Calculated electron affinity and mean nearest-neighbour distance of films with (10-10) faces

Listed are 11 films with (10-10) faces together with their electron affinity and mean nearest-neighbour distance. The numbers come from calculations with r2SCAN, run in VASP.

```
crystal         crystal structure    film  electron affinity (eV)  mean nearest-neighbour distance (Å)
NaLaTe2(10-10)               R-3m   6.6 Å                    2.92                                3.058
KAgBr2(10-10)               P-3m1  11.0 Å                    2.97                                2.940
CsICl2(10-10)                R-3m   5.4 Å                    3.68                                2.801
Na3P(10-10)              P6_3/mmc   4.3 Å                    2.00                                2.641
GaSb(10-10)              wurtzite  11.2 Å                    4.03                                2.625
ZnTe(10-10)                P6_3mc   7.4 Å                    3.54                                2.557
MgS(10-10)                 P6_3mc  10.4 Å                    3.58                                2.362
MgZnO2(10-10)                R-3m   5.2 Å                    3.02                                1.915
ZnO(10-10)               wurtzite   8.5 Å                    4.51                                1.905
AlGa5N6(10-10)               P31m   4.8 Å                    4.01                                1.861
BN(10-10)                wurtzite   4.4 Å                    0.85                                1.419
```

At 3.058 Å, NaLaTe2(10-10) tops the table in mean nearest-neighbour distance, while BN(10-10) sits at the bottom with 1.419 Å. In this table the electron affinity and the mean nearest-neighbour distance show no clear relation to each other. A similar electron affinity does not guarantee a similar mean nearest-neighbour distance. Compare GaSb(10-10) (4.03 eV, 2.625 Å) with AlGa5N6(10-10) (4.01 eV, 1.861 Å).